# Crystals that contain aluminium: volume per atom, band gap and effective hole mass

We calculated the volume per atom, band gap and effective hole mass of 7 crystals that contain aluminium. The method was vdW-DF, and the program was SIESTA.

```
crystal                    volume per atom (Å³)  band gap (eV)  hole mass (mₑ)
Al3InO6 (R3)                             10.038          3.295           2.496
AlBN2 (P3m1)                              8.536          4.573           0.804
Sc3AlInN5 (Cm)                           11.633          1.286           0.689
ScAlO3 (cubic perovskite)                 9.951          1.437           0.674
AlB3N4 (P-43m)                            7.244          3.997           0.666
Sc3AlGaN5 (Cm)                           10.981          1.007           0.476
YSc3AlN5 (Cm)                            11.998          0.456           0.430
```

In this table, effective hole mass and band gap mostly rise together. A few crystals may depart from this. Sc3AlInN5 and AlB3N4 run against this trend. Sc3AlInN5 has the larger effective hole mass (0.689 mₑ against 0.666 mₑ). Yet its band gap is smaller, at 1.286 eV against 3.997 eV. Of all crystals listed, Al3InO6 has the largest effective hole mass (2.496 mₑ). YSc3AlN5 has the smallest effective hole mass (0.430 mₑ).